# Calculated volume per atom and density of crystals of space group P4/m

This report covers 11 crystals of space group P4/m. Their volume per atom and density were obtained from PET-OMat-S calculations carried out in UPET 0.3.1 and are given in the following table. It should be stated that the mean atomic mass follows from the formula alone and is not a calculated quantity.

<table>
<tr><th>crystal</th><th>mean atomic mass (u)</th><th>volume per atom (Å³)</th><th>density (g/cm³)</th></tr>
<tr><td>Ta2Ga3</td><td>114</td><td>16.503</td><td>11.492</td></tr>
<tr><td>Al5Rh4Ir</td><td>74</td><td>13.546</td><td>9.056</td></tr>
<tr><td>Ta2Al3</td><td>89</td><td>16.481</td><td>8.924</td></tr>
<tr><td>HfNb5B4</td><td>69</td><td>13.101</td><td>8.698</td></tr>
<tr><td>Zn4GaNi5</td><td>62</td><td>12.085</td><td>8.583</td></tr>
<tr><td>HfTi5Si4</td><td>53</td><td>15.756</td><td>5.587</td></tr>
<tr><td>Li2TaVO6</td><td>34</td><td>10.789</td><td>5.260</td></tr>
<tr><td>Sc8AlInN10</td><td>32</td><td>11.431</td><td>4.659</td></tr>
<tr><td>Li2VSbO6</td><td>28</td><td>10.681</td><td>4.393</td></tr>
<tr><td>Rb2CdSnI6</td><td>116</td><td>44.732</td><td>4.319</td></tr>
<tr><td>SrScB4C4</td><td>22</td><td>10.545</td><td>3.525</td></tr>
</table>

Among all entries, the volume per atom is largest for Rb2CdSnI6, with 44.732 Å³, and smallest for SrScB4C4, with 10.545 Å³. Where the volume per atom is larger, the mean atomic mass is usually higher too. This does not hold for HfTi5Si4 and HfNb5B4. The volume per atom is 15.756 Å³ for HfTi5Si4 and 13.101 Å³ for HfNb5B4, while the mean atomic mass is 53 u and 69 u, so the mean atomic mass of HfTi5Si4 is lower.